Calculated density of states near the Fermi level, work function, surface energy and mean nearest-neighbour distance of films that contain niobium

Here we collect 12 films that contain niobium and their density of states near the Fermi level, work function, surface energy and mean nearest-neighbour distance. Every value was calculated with r2SCAN, using VASP.

| crystal | crystal structure | film | DOS within 0.2 eV of the Fermi level (states/eV per atom) | work function (eV) | surface energy (J/m²) | mean nearest-neighbour distance (Å) |
|---|---|---|---|---|---|---|
| NbWMo(010) | Fmm2 | 6.8 Å | 1.000 | 4.75 | 3.1 | 2.7247 |
| Ta2NbCN2(010) | Amm2 | 4.6 Å | 0.909 | 4.45 | 3.5 | 2.0012 |
| Ta2NbP3(10-10) | P-62m | 4.9 Å | 0.759 | 4.40 | 2.5 | 2.5046 |
| Nb2Mo3(110) | I4/mmm | 9.0 Å | 0.722 | 4.44 | 2.7 | 2.6753 |
| NbMo2(10-10) | P-3m1 | 11.6 Å | 0.704 | 3.96 | 3.1 | 2.6297 |
| Nb2CS(11-20) | P6_3/mmc | 6.5 Å | 0.619 | 4.10 | 2.1 | 2.2347 |
| TiNbC2(11-20) | R-3m | 6.2 Å | 0.566 | 3.79 | 3.6 | 2.0686 |
| Nb6C5N(10-10) | P-31m | 9.2 Å | 0.540 | 4.14 | 3.4 | 2.1450 |
| TiNbSi2Ge2(100) | C2 | 8.5 Å | 0.497 | 4.27 | 1.7 | 2.5291 |
| TiNbN2(001) | I4_1/amd | 8.6 Å | 0.432 | 2.79 | 1.4 | 2.1141 |
| TaNb3O8(010) | Cmmm | 10.4 Å | 0.403 | 3.73 | 1.1 | 1.9604 |
| NbC(001) | rock salt | 6.7 Å | 0.356 | 3.52 | 1.5 | 2.1664 |

- The density of states near the Fermi level ranges from 0.356 states/eV per atom for NbC(001) up to 1.000 states/eV per atom for NbWMo(010).
- There is a rough trend that the density of states near the Fermi level is higher where the work function is larger.
- TiNbSi2Ge2(100) and NbMo2(10-10) go the other way. Although the work function of TiNbSi2Ge2(100) (4.27 eV) is larger than that of NbMo2(10-10) (3.96 eV), the density of states near the Fermi level of TiNbSi2Ge2(100) (0.497 states/eV per atom) is lower than that of NbMo2(10-10) (0.704 states/eV per atom).
- Averaged over the 3 crystals that contain molybdenum, the density of states near the Fermi level is 0.809 states/eV per atom. For the rest it is 0.565 states/eV per atom.